## Crystals that contain iron: formation energy and degree of spin polarisation near the Fermi level

Below are 8 crystals that contain iron. Their formation energy and degree of spin polarisation near the Fermi level were calculated with PBEsol. The program was VASP.

```
crystal,structure,formation energy (eV/atom),degree of spin polarisation (%)
FeCo2Pd4,R-3m,0.063,71.2
GdInFeO4,I4mm,-1.991,70.2
FeNiPt,P3m1,-0.045,58.0
Fe3Sn,Cu3Au type,0.066,51.6
FeCoSn2,P2_1,0.062,48.6
Zn3FeNi3Ge,P4mm,-0.098,31.4
AlGaFe4B4,Cmmm,-0.388,10.6
MnFe2Co2,Fmm2,0.070,7.0
```

Compare the formation energy with the degree of spin polarisation near the Fermi level. No clear pattern appears. The highest degree of spin polarisation near the Fermi level in the table belongs to FeCo2Pd4, at 71.2 %. The lowest belongs to MnFe2Co2, at 7.0 %.